### Table: mean nearest-neighbour distance, electronic permittivity and maximum zone-centre phonon frequency without LO shift for crystals that contain bromine

In this table you will find 10 crystals that contain bromine. I computed their mean nearest-neighbour distance, electronic permittivity and maximum zone-centre phonon frequency without LO shift with PBE+D3(BJ), running the unnamed code.

```
crystal,structure,mean nearest-neighbour distance (Å),electronic relative permittivity,"max. phonon at Γ, no LO shift (cm⁻¹)"
Sc2H3Br3,R32,2.218,6.43,1478
Au2IBr,I4_1md,2.476,5.72,221
AuBr,I4_1/amd,2.433,5.66,236
Au2BrCl,I4_1md,2.349,5.63,299
Sc2I3Br3,R3,2.738,4.90,270
Al2PBrCl2,P2/m,2.263,3.86,539
CaCdBr4,P2/m,2.823,3.69,224
Cd2BrCl3,P3m1,2.680,3.67,227
Sc2Br3F3,R3,2.281,3.30,392
Mg2BrCl3,P3m1,2.538,3.03,378
```

As a rough rule, the larger the mean nearest-neighbour distance, the lower the maximum zone-centre phonon frequency without LO shift, with some exceptions. Not every pair fits. For Sc2I3Br3 and Au2IBr the mean nearest-neighbour distance is 2.738 Å and 2.476 Å, the maximum zone-centre phonon frequency without LO shift 270 cm⁻¹ and 221 cm⁻¹, so Sc2I3Br3 has the higher maximum zone-centre phonon frequency without LO shift in spite of its larger mean nearest-neighbour distance. The mean nearest-neighbour distance ranges from 2.218 Å for Sc2H3Br3 up to 2.823 Å for CaCdBr4.